Crystals of space group Pm that contain germanium and their calculated band gaps

The band gaps given below for 10 crystals of space group Pm that contain germanium come from calculations with optB88-vdW in SIESTA 5.4.2. All structures were relaxed with PBE before these calculations. Unlike the other columns, the mean atomic mass comes straight from the chemical formula and was not calculated.

```
crystal      mean atomic mass (u)  band gap (eV)
SiGe2SnO8                    35.0           1.19
Si3GeSnPbN8                  42.5           1.20
Ni3PdGe4                     71.6           0.00
Si2GeSn3N8                   42.6           1.10
Ni4SiGe3                     60.1           0.00
Si4Ge3C                      42.8           0.00
Mg3CdGe4O8                   37.7           1.34
CdCu3Ge4O8                   45.1           0.00
Si3Ge2SnN8                   32.9           2.40
CdNi3Ge4O8                   44.2           0.00
```

As a rule, though not in every case, the crystals with a larger band gap are those with a lower mean atomic mass. Si3GeSnPbN8 and SiGe2SnO8 run against this tendency. Although the band gap of Si3GeSnPbN8 is larger, 1.20 eV as against 1.19 eV, its mean atomic mass (42.5 u) is higher than that of SiGe2SnO8 (35.0 u). The 4 crystals that contain tin have a mean band gap of 1.47 eV, compared with 0.22 eV for the others.